# Point defects in crystals that contain silver: substitution energy and maximum gap near the Fermi level

Calculations with PBE in CP2K give the substitution energy and maximum gap near the Fermi level for the 8 point defects in crystals that contain silver in the table below.

| crystal | crystal structure | defect | substitution energy (eV) | max. gap near the Fermi level (eV) |
|---|---|---|---|---|
| LaHf2AgO6 | Pmn2_1 | N-doped, cell of 40 atoms | 4.75 | 1.961 |
| LiAgCl2 | C2/m | Cd-doped, cell of 32 atoms | 3.08 | 1.318 |
| YAgF4 | R-3m | Hf-doped, cell of 24 atoms | 2.15 | 2.118 |
| AlAgSe2 | I-42d | Zn-doped, cell of 32 atoms | 1.44 | 1.079 |
| Cs2AgBiCl6 | Fm-3m | Si-doped, cell of 40 atoms | 1.34 | 1.514 |
| Ag4Br3Cl | Pm-3m | Zn-doped, cell of 32 atoms | 0.28 | 0.445 |
| CuAg3Cl4 | P-43m | Mg-doped, cell of 32 atoms | −1.78 | 0.202 |
| Cu3AgO2 | R-3m | Li-doped, cell of 24 atoms | −2.36 | 0.724 |

On the whole, the substitution energy is higher where the maximum gap near the Fermi level is larger, although this is a tendency and not a strict rule. One exception: Hf-doped YAgF4 has a larger maximum gap near the Fermi level than N-doped LaHf2AgO6 (2.118 eV against 1.961 eV), while its substitution energy is lower (2.15 eV against 4.75 eV).

The maximum gap near the Fermi level is largest for Hf-doped YAgF4, at 2.118 eV, and smallest for Mg-doped CuAg3Cl4, at 0.202 eV. Splitting the table in two, we find a mean maximum gap near the Fermi level of 0.870 eV for the 4 crystals that contain chlorine and of 1.470 eV for the rest. The energies below are for neutral defects, with atoms exchanged with the pure elements.